**Surface energy and mean nearest-neighbour distance for a set of films that contain germanium**

This section collects surface energy and mean nearest-neighbour distance for 10 films that contain germanium. The values are results of PET-OMAD-S calculations carried out with UPET 0.3.1.

\begin{tabular}{lrrrr}
\hline
crystal & crystal structure & film & surface energy (J/m²) & mean nearest-neighbour distance (Å) \\
\hline
ScZrGa2Ge2(010) & Amm2 & 5.8 Å & 1.355 & 2.7491 \\
ZnTl2GeSe4(100) & I-42m & 11.9 Å & 0.184 & 2.5995 \\
Hf3Ge2(100) & P4/mbm & 10.6 Å & 2.158 & 2.6736 \\
Si2GeC(11-20) & R3m & 3.5 Å & 0.714 & 1.9325 \\
Ge3C(11-20) & P3m1 & 9.0 Å & 0.542 & 2.1351 \\
MgGeN2(010) & Pna2\_1 & 16.6 Å & 1.775 & 1.8928 \\
Pt2Ge(10-10) & P-62m & 11.8 Å & 1.505 & 2.4777 \\
V2Ru3Ge2(11-20) & R3m & 10.4 Å & 2.157 & 2.4457 \\
PdPtGe2(010) & Pmc2\_1 & 18.5 Å & 1.726 & 2.4703 \\
Ca2GeSn(010) & Amm2 & 4.6 Å & 0.729 & 2.8594 \\
\hline
\end{tabular}

Among these crystals, Ca2GeSn(010) has the largest mean nearest-neighbour distance (2.8594 Å), while MgGeN2(010) has the smallest (1.8928 Å). In this table, the surface energy and the mean nearest-neighbour distance show no clear relation to each other.